## Comparing minimum direct gap and electron affinity across films with (001) faces

The table lists 6 films with (001) faces together with their minimum direct gap and electron affinity. All values were calculated with LDA in GPAW 26.7.0. A different method, HSE06, was used to relax the structures first.

```
crystal        crystal structure    film  minimum direct gap (eV)  electron affinity (eV)
Li9BiSb2(001)               Immm   6.9 Å                     0.48                    3.70
AlSiP3(001)                 Pnma  12.1 Å                     0.61                    4.88
Bi2SO2(001)                 Pnnm   7.6 Å                     1.63                    3.45
Ba2SrS3(001)                Immm  13.2 Å                     1.94                    2.12
ZnMoO4(001)                 P2/c   7.3 Å                     2.39                    5.58
NbGaO4(001)                 P2/c  12.4 Å                     2.66                    4.51
```

For the minimum direct gap, the two ends of the range are NbGaO4(001) and Li9BiSb2(001). NbGaO4(001) sits at the top with 2.66 eV, and Li9BiSb2(001) sits at the bottom with 0.48 eV. Put the electron affinity column next to the minimum direct gap column and no pattern appears. In this set there is no clear link between them. It helps to look at a subset. Among the crystals, 3 contain oxygen. Their mean minimum direct gap is 2.23 eV, against 1.01 eV for the remaining ones.